Formation energy and band gap for a set of crystals that contain magnesium

The formation energy and band gap given here for 16 crystals that contain magnesium are calculated values (PBEsol, Quantum ESPRESSO 7.5). The mean atomic mass in the table is determined by the composition alone and is not an output of the calculations.

```
crystal              mean atomic mass (u)  formation energy (eV/atom)  band gap (eV)
Mg4SiGe3Se12 (R3)                    64.5                     -0.5247          0.192
Ca2MgHgPd (Imm2)                     82.3                     -0.5355          0.000
Mg3Zn2CdTe6 (P3m1)                   90.1                     -0.5804          1.090
Mg2Pt (P6_222)                       81.2                     -0.6493          0.000
MgZn6HgS8 (P3m1)                     54.6                     -0.7988          1.067
MgZn3Cd2S6 (P31m)                    53.1                     -0.8327          1.727
Mg4Te3Se (R3m)                       69.9                     -0.9015          1.880
Mg4Sb2O (I4/mmm)                     51.0                     -1.0164          0.180
Mg3CdSe4 (P-43m)                     62.7                     -1.0457          1.919
MgTc4O8 (R-3m)                       41.6                     -1.5335          0.000
BaLi2MgAs2O8 (P-3)                   32.4                     -2.0889          3.917
Sr3MgFe2O6 (P4/mmm)                  41.2                     -2.1810          0.000
Mg4SiPbO8 (F-43m)                    32.9                     -2.3407          1.736
MgO (R-3m)                           20.2                     -2.7274          4.018
MgSiO3 (C2/c)                        20.1                     -2.8971          4.599
MgHf4ZnO10 (Amm2)                    60.2                     -3.2124          4.384
```

A higher mean atomic mass is mostly accompanied by a higher formation energy in this table. An exception is MgHf4ZnO10: its mean atomic mass is higher than that of BaLi2MgAs2O8 (60.2 u against 32.4 u), yet its formation energy is lower (-3.2124 eV/atom against -2.0889 eV/atom). Grouping the table by whether the crystals contain oxygen gives a mean formation energy of -2.2497 eV/atom for those 8 crystals and -0.7336 eV/atom for the others.